For 10 films with (110) faces that contain copper, I calculated the density of states near the Fermi level, surface energy and work function with PBEsol as implemented in VASP 6.6.1. The results are collected in the following table.

```
crystal       crystal structure    film  DOS within 0.2 eV of the Fermi level (states/eV per atom)  surface energy (J/m²)  work function (eV)
Zr2Cu(110)                 C2/m  12.0 Å                                                      1.121                    1.9               3.446
MgCuBi(110)        half-Heusler   6.7 Å                                                      0.330                    0.7               4.192
ZrAlCu2(110)            Heusler   6.6 Å                                                      0.635                    1.9               4.369
Ga2Cu(110)         antifluorite  10.2 Å                                                      0.338                    1.1               4.511
AlCu(110)                P4/mmm  18.0 Å                                                      0.338                    1.2               4.535
Al2CuRu(110)               Cmme   4.3 Å                                                      0.512                    1.8               4.721
Al2CuRh(110)             P4/mmm   4.2 Å                                                      0.586                    1.7               4.810
AlNi2Cu(110)               Pmm2   6.2 Å                                                      0.753                    1.7               4.895
CoCu3(110)                 Pmmm   6.1 Å                                                      0.848                    1.8               4.947
NiCuO4(110)                Imma   7.9 Å                                                      0.560                    0.9               6.729
```

As a rule, though with some exceptions, I find a higher surface energy for crystals whose density of states near the Fermi level is higher. This does not hold for Al2CuRh(110) and Al2CuRu(110). Although the density of states near the Fermi level of Al2CuRh(110) is higher (0.586 states/eV per atom compared with 0.512 states/eV per atom), its surface energy of 1.7 J/m² is lower than the 1.8 J/m² of Al2CuRu(110).